Values of formation energy, maximum atomic spin moment and density of states near the Fermi level calculated for crystals that contain carbon

The table lists the calculated formation energy, maximum atomic spin moment and density of states near the Fermi level of 9 crystals that contain carbon. All values were obtained with PBEsol in Quantum ESPRESSO 7.5.

```json
[
  {"crystal": "Mn6ZnAlC2", "structure": "P4/mmm", "formation energy (eV/atom)": -0.1525, "max. spin moment of an atom (μB)": 2.02, "DOS within 0.2 eV of the Fermi level (states/eV per atom)": 0.810},
  {"crystal": "AlFe3C", "structure": "Pm-3m", "formation energy (eV/atom)": -0.2283, "max. spin moment of an atom (μB)": 0.97, "DOS within 0.2 eV of the Fermi level (states/eV per atom)": 0.976},
  {"crystal": "ZrCr3CN3", "structure": "P3m1", "formation energy (eV/atom)": -0.5321, "max. spin moment of an atom (μB)": 0.16, "DOS within 0.2 eV of the Fermi level (states/eV per atom)": 0.695},
  {"crystal": "Mn6ZnGaC2", "structure": "P4/mmm", "formation energy (eV/atom)": -0.1205, "max. spin moment of an atom (μB)": 1.99, "DOS within 0.2 eV of the Fermi level (states/eV per atom)": 0.845},
  {"crystal": "Cr4CN3", "structure": "Pm-3m", "formation energy (eV/atom)": -0.3774, "max. spin moment of an atom (μB)": 1.79, "DOS within 0.2 eV of the Fermi level (states/eV per atom)": 0.862},
  {"crystal": "Mn6ZnInC2", "structure": "P4/mmm", "formation energy (eV/atom)": -0.0494, "max. spin moment of an atom (μB)": 1.65, "DOS within 0.2 eV of the Fermi level (states/eV per atom)": 1.015},
  {"crystal": "TiTaCN", "structure": "P-6m2", "formation energy (eV/atom)": -0.8606, "max. spin moment of an atom (μB)": 0.22, "DOS within 0.2 eV of the Fermi level (states/eV per atom)": 0.703},
  {"crystal": "VWCN", "structure": "I-4m2", "formation energy (eV/atom)": -0.4078, "max. spin moment of an atom (μB)": 0.37, "DOS within 0.2 eV of the Fermi level (states/eV per atom)": 0.655},
  {"crystal": "Mn3In2Re3C2", "structure": "Pmmm", "formation energy (eV/atom)": 0.1916, "max. spin moment of an atom (μB)": 2.36, "DOS within 0.2 eV of the Fermi level (states/eV per atom)": 0.794}
]
```

- The maximum atomic spin moment is largest for Mn3In2Re3C2 (2.36 μB) and smallest for ZrCr3CN3 (0.16 μB).
- The maximum atomic spin moments and formation energies in the table are broadly correlated: crystals with a larger maximum atomic spin moment mostly show a higher formation energy.
- An exception to this trend is Mn6ZnAlC2: its maximum atomic spin moment is larger than that of Mn6ZnInC2 (2.02 μB vs 1.65 μB), yet its formation energy is lower (−0.1525 eV/atom vs −0.0494 eV/atom).

The calculations do not establish that each of these crystals can be made, and several are known only as hypothetical structures.